## Computed Drude plasma energy and volume per atom for crystals of space group Amm2

The following table holds calculated Drude plasma energy and volume per atom for 7 crystals of space group Amm2. The unnamed code was used with r2SCAN for all of them.

| crystal | Drude plasma energy (eV) | volume per atom (Å³) |
|---|---|---|
| HfTi3N2 | 3.769 | 13.1 |
| Ta3CN2 | 3.743 | 11.6 |
| TiNbAl4 | 4.179 | 15.9 |
| TiTaNbN3 | 3.156 | 10.5 |
| Nb3CN2 | 3.494 | 11.7 |
| Al3CoNiCu | 5.131 | 12.3 |
| Al3NiCuRh | 5.702 | 13.1 |

As a rule, a higher Drude plasma energy goes with a larger volume per atom in this table. The tendency does not hold for Al3CoNiCu and HfTi3N2. The Drude plasma energy of Al3CoNiCu is 5.131 eV, that of HfTi3N2 is 3.769 eV. The volume per atom of Al3CoNiCu is 12.3 Å³, that of HfTi3N2 is 13.1 Å³, so it is smaller for Al3CoNiCu. Group the crystals by whether they contain aluminium. There are 3 that do, with a mean volume per atom of 13.8 Å³. The others have a mean volume per atom of 11.7 Å³.